Results for point defects in crystals that contain bismuth: maximum shift of a host atom and outward shift of the neighbours

Calculated maximum shift of a host atom and outward shift of the neighbours are given for 12 point defects in crystals that contain bismuth. The calculations used PBEsol and were run in VASP.

```
crystal      crystal structure                                                                         defect  max. shift of a host atom (Å)  mean outward shift of neighbours (Å)
Bi2SO2                  I4/mmm                                             S-on-Bi antisite, cell of 25 atoms                            0.6                                -0.216
TlBiSe2                   R-3m  Bi-on-Tl antisite, +1.2% biaxial strain in the (0001) plane, cell of 28 atoms                            0.2                                -0.179
Ge2BiSb3Te8                 Pm                           Sb vacancy (next to 3 Sb and 3 Te), cell of 27 atoms                            0.3                                -0.135
BiSb3Te4Se2                  –                    Se vacancy (next to 2 Bi and 4 Sb), sheet, cell of 19 atoms                            0.2                                -0.131
BiSbTe2Se                    –                    Se vacancy (next to 2 Bi and 4 Sb), sheet, cell of 19 atoms                            0.2                                -0.119
BiSbTe2S                     –                     S vacancy (next to 2 Bi and 4 Sb), sheet, cell of 19 atoms                            0.2                                -0.098
In7Bi                    P-6m2                                     In vacancy (site 2 of 3), cell of 23 atoms                            0.1                                -0.060
Bi4P2Te5Se                P3m1                                     Bi vacancy (site 1 of 4), cell of 35 atoms                            0.3                                -0.031
Li3Bi                 P6_3/mmc                                                   Bi vacancy, cell of 23 atoms                            0.5                                 0.053
NaBi                    P4/mmm                                            Na-on-Bi antisite, cell of 32 atoms                            0.1                                 0.057
CsBi2              cubic Laves                                                   Bi vacancy, cell of 23 atoms                            0.2                                 0.107
Lu2AgIrBi2                 R3m                                            Lu-on-Ag antisite, cell of 24 atoms                            0.3                                 0.129
```

The outward shift of the neighbours ranges from -0.216 Å for the S-on-Bi antisite in Bi2SO2 to 0.129 Å for the Lu-on-Ag antisite in Lu2AgIrBi2. In these data the maximum shift of a host atom is not a useful indicator of the outward shift of the neighbours. The 4 crystals that contain antimony have a mean outward shift of the neighbours of -0.121 Å. For the others the mean is -0.017 Å.